**Computed minimum direct gaps for crystals of space group I-4m2**

The 13 crystals of space group I-4m2 in the table below were treated with r2SCAN in VASP, and their calculated minimum direct gaps are listed. Structural relaxation had been performed separately, using PBEsol, before the properties were calculated. The mean atomic mass is not a calculated quantity but follows directly from the chemical formula.

```
crystal    mean atomic mass (u)  minimum direct gap (eV)
Ga3SbAs2                   80.1                    0.431
Zn5TeSe4                   77.0                    1.642
Si2Sn                      58.3                    0.452
SiSn2PbO8                  50.1                    0.718
Al5Sb2P3                   47.1                    1.211
CaLiAgS2                   43.8                    1.467
AlGa2P3                    43.2                    2.077
Sc2GeS4                    41.5                    1.317
LiCr4BiO8                  39.4                    2.283
LaNbSi2O8                  34.7                    2.798
YSc2AlN4                   32.7                    0.806
YNbSi2O8                   30.5                    3.263
ScNbSi2O8                  26.8                    3.591
```

The mean atomic mass broadly decreases as the minimum direct gap increases across the table. Zn5TeSe4 and YSc2AlN4 depart from this pattern: with 1.642 eV against 0.806 eV, Zn5TeSe4 has the larger minimum direct gap, yet its mean atomic mass of 77.0 u is higher than the 32.7 u found for YSc2AlN4. In the series ScNbSi2O8 3.591 eV, YNbSi2O8 3.263 eV, LaNbSi2O8 2.798 eV, in which a single element is replaced by the next one down its group, the minimum direct gap decreases at each step.